Set: 9 crystals that contain bismuth. Quantities: minimum direct gaps. Source: r2SCAN calculations in GPAW 26.7.0. Geometry relaxation was done separately, using PBE. Mean atomic mass comes from the formula, not from the calculations.

```
crystal    structure  minimum direct gap (eV)  mean atomic mass (u)
Na6BiSb        P-6m2                    0.523                 58.59
LiHf2BiO6     P4/mmm                    3.010                 66.89
LuScBi2O6       P3m1                    2.081                 73.39
Ba2TaBiO6        R-3                    2.938                 76.06
Ba2TaBiO6      Fm-3m                    3.024                 76.06
Sr2BiH        P4/mmm                    0.698                 96.31
NaBiSe2         R-3m                    1.589                 97.48
AgBiSe2         R-3m                    1.147                118.70
CsBiTeSe        Pmm2                    0.742                137.12
```

The minimum direct gap gives no useful guide to the mean atomic mass for these crystals. Of all entries, Ba2TaBiO6 (Fm-3m) shows the largest minimum direct gap, 3.024 eV. At the other end is Na6BiSb, with 0.523 eV.